Results for films with (10-10) faces: surface energy, density of states near the Fermi level, work function and mean nearest-neighbour distance

This table covers 8 films with (10-10) faces. The surface energy, density of states near the Fermi level, work function and mean nearest-neighbour distance shown for each were computed with r2SCAN+rVV10, and the runs were done in the unnamed code.

```
crystal          crystal structure    film  surface energy (J/m²)  DOS within 0.2 eV of the Fermi level (states/eV per atom)  work function (eV)  mean nearest-neighbour distance (Å)
MgSc2N(10-10)             P6_3/mmc  13.9 Å                   1.62                                                        0.9               3.315                                 2.41
Y(10-10)                       hcp  12.5 Å                   1.14                                                        1.7               3.463                                 3.49
NbN(10-10)               NiAs type   7.8 Å                   2.75                                                        0.4               3.816                                 2.15
MgGa3Ni4(10-10)               R-3m   5.9 Å                   1.91                                                        0.6               4.243                                 2.39
AlNi(10-10)                   R-3m   8.7 Å                   1.82                                                        0.6               4.509                                 2.38
Ni2Cu7(10-10)                P-31m  11.2 Å                   2.44                                                        0.6               4.558                                 2.44
CoRe3(10-10)              P6_3/mmc   4.6 Å                   3.82                                                        1.0               4.810                                 2.53
CoS(10-10)               NiAs type   8.6 Å                   0.98                                                        0.8               5.340                                 2.23
```

The work function and the surface energy do not show any clear connection across these crystals. In this table, CoS(10-10) has the largest work function, at 5.340 eV, and MgSc2N(10-10) the smallest, at 3.315 eV.